Using VASP 6.6.1 at the revTPSS level, we calculated the band gap and effective hole mass of 9 crystals of space group R3 that contain oxygen. The results are tabulated below. Before these calculations, all structures had been relaxed with r2SCAN.

```
crystal     band gap (eV)  hole mass (mₑ)
Sc2AlBiO6             2.6           2.442
MgZnSn2O6             1.9           1.808
Li2TaBiO6             1.8           2.075
CdSbO3                1.3           2.058
AlFe2BiO6             0.7           1.468
BaCaScNbO6            3.3           3.212
Cd2BiSbO6             1.8           2.097
ZnSn2PbO6             1.0           1.709
LiTiSnBiO6            2.3           2.208
```

- The band gap and the effective hole mass broadly move together: crystals with a larger band gap mostly show a larger effective hole mass.
- MgZnSn2O6 and Li2TaBiO6 go against this tendency. MgZnSn2O6 has the larger band gap (1.9 eV against 1.8 eV), yet its effective hole mass is smaller (1.808 mₑ against 2.075 mₑ).
- BaCaScNbO6 tops the table for band gap with 3.3 eV, while AlFe2BiO6 comes last with 0.7 eV.